**Table of ionisation energy, minimum direct gap and electron affinity for films that contain selenium**

The table lists the ionisation energy, minimum direct gap and electron affinity of 14 films that contain selenium, calculated with TPSS in VASP. The crystal structures were relaxed with PBEsol beforehand.

```
crystal,crystal structure,film,ionisation energy (eV),minimum direct gap (eV),electron affinity (eV)
GeSnTeSe(110),P4mm,5.9 Å,4.14,1.0,3.26
BaSe(001),rock salt,16.4 Å,4.22,1.9,2.34
Pb2SeS(110),P4/mmm,9.0 Å,4.27,0.7,3.57
BiSbTe2Se(010),Cm,8.5 Å,4.66,0.6,4.17
Ge4SnTe4Se(11-20),R3m,6.3 Å,4.68,0.5,4.24
Pb3SeS2(10-10),P-3m1,14.6 Å,4.70,0.8,3.90
Ag2Se(100),P2_12_12_1,9.0 Å,5.21,1.2,4.15
Cd3TeSe2(11-20),P3m1,6.6 Å,5.48,1.6,3.84
CdSe(110),zinc blende,12.9 Å,5.70,1.4,4.34
ZnCd2SeS2(100),I-4m2,8.1 Å,5.71,1.7,3.98
GeSe2(010),Fdd2,9.8 Å,5.74,1.2,4.54
Zn2SeS(11-20),R3m,3.9 Å,5.94,2.9,3.05
BeCdSeS(11-20),R3m,5.8 Å,6.03,2.4,3.63
MgZn3SeS3(010),Cm,3.9 Å,6.33,3.4,2.94
```

The minimum direct gap and the ionisation energy mostly rise together across the table. Compared with Ag2Se(100), BaSe(001) has the larger minimum direct gap (1.9 eV against 1.2 eV) and still the lower ionisation energy (4.22 eV against 5.21 eV). A mean minimum direct gap of 2.7 eV holds for the 3 crystals that contain zinc, and one of 1.2 eV for the others. MgZn3SeS3(010) has the largest minimum direct gap in the table (3.4 eV). The smallest belongs to Ge4SnTe4Se(11-20) (0.5 eV).